Computed densities of states near the Fermi level for a set of crystals that contain antimony

For 8 crystals that contain antimony we collect here the densities of states near the Fermi level, obtained from calculations with MS2 in VASP. Before these calculations, all structures were relaxed with PBE. Only the mean atomic mass is not a calculated quantity here. It is determined by the chemical formula.

```
crystal,structure,mean atomic mass (u),DOS within 0.2 eV of the Fermi level (states/eV per atom)
Mn2PbSb,P-6m2,110,0.423
PdPtBiSb,P3m1,158,0.549
LaYRu4Sb4,C2/m,112,0.427
Sr2NbSbO6,P4/mmm,49,0.147
AlNi2Sb,P4mm,67,0.381
TaSbSe5,I4mm,100,0.440
YPt2Sb2,I4/mmm,145,0.350
BSbP2,R3m,49,0.268
```

As a rule, crystals with a higher mean atomic mass also tend to have a higher density of states near the Fermi level, though the tendency is not strict. The tendency breaks down for YPt2Sb2 and TaSbSe5: YPt2Sb2 has the higher mean atomic mass of the two (145 u against 100 u), yet its density of states near the Fermi level (0.350 states/eV per atom) is lower than that of TaSbSe5 (0.440 states/eV per atom).